Calculated volume per atom and net spin moment per atom of crystals that contain boron

The table lists the volume per atom and net spin moment per atom of 10 crystals that contain boron, as calculated with PBE in VASP. The mean atomic mass follows from the composition and is therefore not a calculated result.

| crystal | volume per atom (Å³) | mean atomic mass (u) | net moment per atom (μB) |
|---|---|---|---|
| Fe4RuB2P (I4/mcm) | 10.03 | 47.13 | 0.911 |
| FePdB2 (Amm2) | 9.31 | 45.97 | 0.364 |
| Sc2Co7B3 (P6/mmm) | 10.94 | 44.57 | 0.314 |
| YMnB3C (Pbam) | 9.21 | 31.38 | 0.153 |
| Sc2Cr5B2C2 (Pbam) | 10.27 | 35.96 | 0.039 |
| La3Ni8B4C2 (Fmmm) | 12.11 | 56.09 | 0.000 |
| La2ZnNi2B2 (C2/c) | 16.10 | 68.89 | 0.000 |
| NaNi3B (P6/mmm) | 11.64 | 41.98 | 0.000 |
| Lu3Ni11B4 (P6/mmm) | 11.65 | 67.43 | 0.000 |
| Sr5Ni4Rh10B10 (Fmmm) | 13.53 | 62.42 | 0.000 |

As a rule, crystals whose volume per atom is larger have a smaller net spin moment per atom. One departure is seen for Fe4RuB2P, whose volume per atom of 10.03 Å³ is larger than the 9.21 Å³ of YMnB3C, while its net spin moment per atom of 0.911 μB is larger than the 0.153 μB of YMnB3C. Crystals that contain nickel, 5 in number, average 0.000 μB in net spin moment per atom, while the remaining crystals average 0.356 μB.